**Ionisation energy, surface energy, electron affinity and band gap calculated for films with (110) faces**

Using SIESTA, the ionisation energy, surface energy, electron affinity and band gap of the 6 films with (110) faces collected in this table were computed with PBE+D3.

| crystal | crystal structure | film | ionisation energy (eV) | surface energy (J/m²) | electron affinity (eV) | band gap (eV) |
|---|---|---|---|---|---|---|
| CdS(110) | zinc blende | 12.4 Å | 5.900 | 0.62 | 4.217 | 1.7 |
| ZnSe(110) | zinc blende | 15.9 Å | 5.846 | 0.60 | 4.099 | 1.7 |
| CdO(110) | zinc blende | 7.2 Å | 5.690 | 1.04 | 4.928 | 0.8 |
| H4BrN(110) | P-43m | 11.2 Å | 5.512 | 0.31 | 1.499 | 4.0 |
| AlN(110) | zinc blende | 4.6 Å | 5.229 | 2.82 | 3.592 | 1.6 |
| InSb(110) | zinc blende | 4.7 Å | 4.641 | 0.46 | 3.533 | 1.1 |

Among these crystals, CdO(110) has the largest electron affinity, 4.928 eV, and H4BrN(110) the smallest electron affinity, 1.499 eV. Crystals with a larger electron affinity tend to have a higher ionisation energy as well. This does not hold for CdO(110) compared with CdS(110). With a larger electron affinity, 4.928 eV versus 4.217 eV, CdO(110) nonetheless has a lower ionisation energy, 5.690 eV versus 5.900 eV.